## Calculated refractive indices at 589 nm of crystals that contain oxygen

Here we look at 7 crystals that contain oxygen. Their refractive indices at 589 nm, given in the table, come from calculations with HSE06+BSE carried out in VASP 6.6.1. We start from structures that had already been relaxed with HSE06. Unlike the other columns, the mean atomic mass needs no calculation of this kind, since it follows from the formula.

```
crystal                    refractive index at 589 nm  mean atomic mass (u)
Be4SO3 (Imma)                                   1.954                 14.51
SiO2 (P3_221)                                   1.596                 20.03
Ca2GeO4 (I4/mmm)                                2.021                 30.97
Zn2GeO4 (I-42d)                                 1.946                 38.20
Rb2KNb3O9 (P3m1)                                2.252                 42.18
AgNbO3 (P4mm)                                   2.594                 49.75
LaInO3 (cubic perovskite)                       2.238                 60.35
```

As a rule, though not without exceptions, a higher mean atomic mass goes together with a higher refractive index at 589 nm in this table. SiO2 and Be4SO3 go against this tendency. SiO2 has the higher mean atomic mass (20.03 u against 14.51 u), yet its refractive index at 589 nm is lower: 1.596 against 1.954. Of all the crystals in the table, AgNbO3 has the highest refractive index at 589 nm, 2.594, and SiO2 the lowest, 1.596.